All values in the table are calculated results: the maximum atomic spin moment and gap between filled and empty levels of 6 vanadium-doped crystals that contain oxygen, obtained with r2SCAN in the unnamed plane-wave code. The structures we used were relaxed beforehand with a different method, PBE.

```
crystal,crystal structure,defect,max. spin moment of an atom (μB),gap between filled and empty levels (eV)
MgSeO4,Cmcm,"V-doped, cell of 36 atoms",0.217,0.071
Ba4Ti2PtO10,Cmce,"V-doped, cell of 34 atoms",0.688,0.883
GeO2,C2/m,"V-doped, cell of 36 atoms",0.704,0.885
Zr3HfO8,Pmm2,"V-doped, cell of 48 atoms",0.769,0.970
Zr4HfO10,I4/m,"V-doped, cell of 60 atoms",0.948,0.750
ZrHfSiGeO8,I-4,"V-doped, cell of 48 atoms",0.958,1.322
```

Most of the time, the crystals whose gap between filled and empty levels is larger are also the ones whose maximum atomic spin moment is larger. This does not hold for V-doped GeO2 and V-doped Zr4HfO10, though: the gap between filled and empty levels of V-doped GeO2 is larger (0.885 eV compared with 0.750 eV), yet its maximum atomic spin moment is smaller than that of V-doped Zr4HfO10 (0.704 μB compared with 0.948 μB). Of all the crystals in the table, V-doped ZrHfSiGeO8 has the largest gap between filled and empty levels (1.322 eV) and V-doped MgSeO4 the smallest (0.071 eV).